This table covers maximum atomic spin moments for 13 crystals of space group C2/m. The numbers come from calculations. They were run in VASP with r2SCAN. The crystal structures were relaxed beforehand with PBE+U. The mean atomic mass comes straight from the chemical formula. It is not part of the calculations.

<table>
<tr><th>crystal</th><th>max. spin moment of an atom (μB)</th><th>mean atomic mass (u)</th></tr>
<tr><td>Ti7Cr2Ag2O19</td><td>2.5</td><td>31.96</td></tr>
<tr><td>Li2NiO2F</td><td>0.9</td><td>20.59</td></tr>
<tr><td>Cs2LiCo3F12</td><td>3.2</td><td>37.64</td></tr>
<tr><td>Rb4V2O7</td><td>0.0</td><td>42.75</td></tr>
<tr><td>Li3Ni2SbO6</td><td>1.7</td><td>29.66</td></tr>
<tr><td>Li3VCo3O8</td><td>0.9</td><td>25.10</td></tr>
<tr><td>Na2Nb4Mn2O13</td><td>4.5</td><td>35.02</td></tr>
<tr><td>Ti2MnCuF11</td><td>4.6</td><td>28.21</td></tr>
<tr><td>CsK7Fe2O6</td><td>3.5</td><td>38.39</td></tr>
<tr><td>Rb2Mn6O13</td><td>3.0</td><td>33.74</td></tr>
<tr><td>NaHf2NiF11</td><td>1.8</td><td>43.18</td></tr>
<tr><td>Mn7InO12</td><td>4.0</td><td>34.57</td></tr>
<tr><td>Cs4Rb2Mn2O5</td><td>4.2</td><td>68.65</td></tr>
</table>

Among these crystals, Ti2MnCuF11 has the largest maximum atomic spin moment. Rb4V2O7 has the smallest one. Compare the mean atomic mass with the maximum atomic spin moment. No clear pattern appears. Group the crystals by whether they contain manganese. The 5 that do average 4.1 μB in maximum atomic spin moment. The others average 1.8 μB. Calculations like these leave one question open. Can each crystal actually be made? They do not say, and some crystals here are only predicted.